A table of band gap and formation energy for crystals that contain selenium

This table gathers 7 crystals that contain selenium and gives the band gap and formation energy of each, as PBEsol predicts them in VASP 6.6.1.

```
crystal	structure	band gap (eV)	formation energy (eV/atom)
Sb4SeS	Pc	0.0	-0.0220
MnCoSe	half-Heusler	0.0	-0.0704
ZnIn2Te2Se2	Fmm2	0.4	-0.4265
Ge2SeS	R-3m	0.0	-0.2501
Hg2TeSe	P4/mmm	0.0	-0.0656
CsKZnSe2	P-4m2	0.7	-0.5455
MgZnSnSe4	Ama2	1.1	-0.6401
```

The formation energy ranges from −0.6401 eV/atom for MgZnSnSe4 up to −0.0220 eV/atom for Sb4SeS. Crystals with a higher formation energy mostly have a smaller band gap. The mean formation energy reaches −0.5374 eV/atom in the 3 crystals that contain zinc and −0.1020 eV/atom in the remaining crystals.